The table below lists the minimum direct gap, ionisation energy, mean nearest-neighbour distance and electron affinity of 10 films that contain titanium, calculated with r2SCAN in the unnamed plane-wave code.

```
crystal          crystal structure                     film  minimum direct gap (eV)  ionisation energy (eV)  mean nearest-neighbour distance (Å)  electron affinity (eV)
Hf2Ti2TeO7(100)                  –  12 Å, Te at the surface                      0.6                    5.24                                1.973                    4.63
ZrTi3O8(100)                  Cmmm                    9.7 Å                      1.9                    7.64                                1.897                    5.73
TiO2(110)                 P4_2/mnm                   16.2 Å                      2.0                    7.60                                1.891                    5.58
KLaTi2O6(100)                I-42m                    8.2 Å                      2.7                    6.35                                1.999                    3.65
LiLaTiO4(100)               P4/nmm                    9.4 Å                      2.8                    5.16                                2.017                    2.44
Ti3Pb2O8(110)                 C2/m                   10.6 Å                      3.0                    5.71                                1.938                    2.95
SrCaTi2O6(100)               I-42m                   10.8 Å                      3.0                    6.52                                1.977                    3.50
TiSiO4(100)                   Cmmm                    6.3 Å                      3.9                    8.14                                1.748                    4.53
Li2TiF6(001)              P4_2/mnm                    4.5 Å                      5.4                    8.89                                1.878                    3.64
K2TiF6(10-10)                P-3m1                   19.8 Å                      5.5                    7.84                                2.067                    2.41
```

As a rule, the electron affinity goes down as the minimum direct gap goes up, though not in every case. TiSiO4(100) does not fit this tendency. Its minimum direct gap is larger than that of LiLaTiO4(100) (3.9 eV against 2.8 eV), yet its electron affinity is larger (4.53 eV against 2.44 eV).